The values in the table were not taken from experiment but calculated with PET-MAD-S 1.6+D3(BJ) in UPET 0.3.1: they gave the mean nearest-neighbour distance and lattice thermal conductivity at 300 K of 15 crystals that contain silicon. The calculations said nothing about whether every one of these crystals can be synthesised. Some are known only as predictions.

| crystal | structure | mean nearest-neighbour distance (Å) | lattice thermal conductivity at 300 K (W/(m K)) |
|---|---|---|---|
| HfSiO4 | I4_1/amd | 1.70 | 21.2 |
| ZrHfSi2O8 | I-4m2 | 1.70 | 18.3 |
| ZrSiO4 | I4_1/amd | 1.71 | 23.4 |
| SiO2 | rutile | 1.76 | 78.9 |
| SiGeSn2O8 | Cmmm | 1.86 | 27.8 |
| SiC | wurtzite | 1.88 | 498.1 |
| SiC | P6_3mc | 1.88 | 379.3 |
| SiC | R3m | 1.88 | 403.5 |
| SiC | zinc blende | 1.88 | 490.8 |
| HfSiSn2O8 | Cmmm | 1.91 | 14.9 |
| GeSiC2 | P-4m2 | 1.91 | 220.9 |
| TiSiC2 | R3m | 1.92 | 156.3 |
| SiSn2PbO8 | Cmmm | 1.92 | 14.8 |
| NiSi3P4 | I-42m | 2.18 | 27.1 |
| SiSn | wurtzite | 2.60 | 58.2 |

The lattice thermal conductivity at 300 K was highest for SiC (wurtzite) and lowest for SiSn2PbO8, with values of 498.1 W/(m K) and 14.8 W/(m K). In this table, the lattice thermal conductivity at 300 K and the mean nearest-neighbour distance showed no clear relation to each other.